Values of lattice parameter b and Fermi velocity were computed with PBEsol in VASP for 10 crystals of space group Pmmm. They are listed below.

| crystal | b (Å) | mean Fermi velocity (×10⁵ m/s) |
|---|---|---|
| AlRhIr | 4.0997 | 4.01 |
| Fe2CoPd | 3.3946 | 2.81 |
| Fe2CoAu | 3.4744 | 3.25 |
| InCuAgIr | 3.9118 | 6.78 |
| TiTaRe2 | 4.3565 | 6.14 |
| NiPtIr2 | 3.7147 | 3.01 |
| NbAlCoNi | 4.2445 | 3.41 |
| Ni2PdPt | 3.5711 | 2.55 |
| NbCoAgRh | 3.9809 | 3.77 |
| ZrNbSi2 | 3.8081 | 5.16 |

With 6.78 ×10⁵ m/s, InCuAgIr has the highest Fermi velocity in the table, while Ni2PdPt has the lowest, 2.55 ×10⁵ m/s. For most crystals in the table, a larger lattice parameter b corresponds to a higher Fermi velocity. One exception is NbAlCoNi. Its lattice parameter b is larger than that of InCuAgIr (4.2445 Å against 3.9118 Å), but its Fermi velocity, 3.41 ×10⁵ m/s, is lower than that of InCuAgIr, 6.78 ×10⁵ m/s. Of the crystals in the table, 3 contain nickel. Their mean Fermi velocity is 2.99 ×10⁵ m/s, while that of the others is 4.56 ×10⁵ m/s.